### Volume per atom and minimum optical phonon frequency of crystals of space group I-4

Each of the 11 crystals of space group I-4 in this table has its volume per atom and minimum optical phonon frequency given, calculated with SevenNet-0 in SevenNet 0.13.0.

<table>
<tr><th>crystal</th><th>volume per atom (Å³)</th><th>min. optical phonon at Γ (cm⁻¹)</th></tr>
<tr><td>YV2GaO8</td><td>11.3</td><td>-79.31</td></tr>
<tr><td>ZnAgPO4</td><td>14.3</td><td>49.39</td></tr>
<tr><td>ZnAgSbO4</td><td>17.1</td><td>51.22</td></tr>
<tr><td>K2BaGeO4</td><td>21.0</td><td>55.56</td></tr>
<tr><td>BiAsO4</td><td>25.0</td><td>56.75</td></tr>
<tr><td>In5As4P</td><td>28.8</td><td>59.59</td></tr>
<tr><td>Si9Sn</td><td>21.5</td><td>114.53</td></tr>
<tr><td>Al5As4P</td><td>22.9</td><td>117.12</td></tr>
<tr><td>Al4GaP5</td><td>20.9</td><td>121.23</td></tr>
<tr><td>ZrHfTiGeO8</td><td>10.8</td><td>134.15</td></tr>
<tr><td>Si9Ge</td><td>20.7</td><td>147.34</td></tr>
</table>

Between the volume per atom and the minimum optical phonon frequency there is no clear pattern here. If we group by whether the crystals contain arsenic, the 3 that do average 25.6 Å³ in volume per atom, and the others 17.2 Å³. A word on the phonon table. Negative values mark imaginary frequencies, and a structure with an imaginary frequency is not stable in this form.